The formation energy, density and density of states near the Fermi level shown here for 11 crystals of space group Cm that contain selenium come from rVV10 calculations run in the unnamed plane-wave code. The mean atomic mass is taken from the formula rather than from the calculations.

```
crystal       formation energy (eV/atom)  density (g/cm³)  DOS within 0.2 eV of the Fermi level (states/eV per atom)  mean atomic mass (u)
WSnSe2S2                          -0.393             6.02                                                      0.251                 87.44
Sn2Pb2Te3Se3                      -0.258             6.71                                                      0.459                127.15
NbMoSe4                           -0.690             6.39                                                      0.600                 84.12
TaMoSe4                           -0.657             7.47                                                      0.601                 98.80
PdWSe2S2                          -0.331             6.76                                                      0.533                 85.39
Ge2Pb2Te3Se3                      -0.151             6.61                                                      0.604                117.94
TaNbPdSe6                         -0.636             6.85                                                      0.166                 94.90
WGeSe2S2                          -0.364             5.85                                                      0.231                 79.76
Si2Pb2Te3Se3                      -0.124             6.18                                                      0.296                109.03
ReSnSe2S2                         -0.280             6.22                                                      0.485                 87.83
Fe2P2Se3S3                        -0.190             3.97                                                      0.639                 50.67
```

At 0.639 states/eV per atom, the density of states near the Fermi level of Fe2P2Se3S3 is the highest density of states near the Fermi level here. The lowest density of states near the Fermi level is that of TaNbPdSe6, at 0.166 states/eV per atom. The formation energy doesn't follow the density of states near the Fermi level in any obvious pattern across this table. Although the density of states near the Fermi level of NbMoSe4 (0.600 states/eV per atom) is close to that of Ge2Pb2Te3Se3 (0.604 states/eV per atom), the formation energy is quite different: -0.690 eV/atom for NbMoSe4 and -0.151 eV/atom for Ge2Pb2Te3Se3.

These calculations don't settle whether all of the crystals can be made, and some have so far appeared only on paper.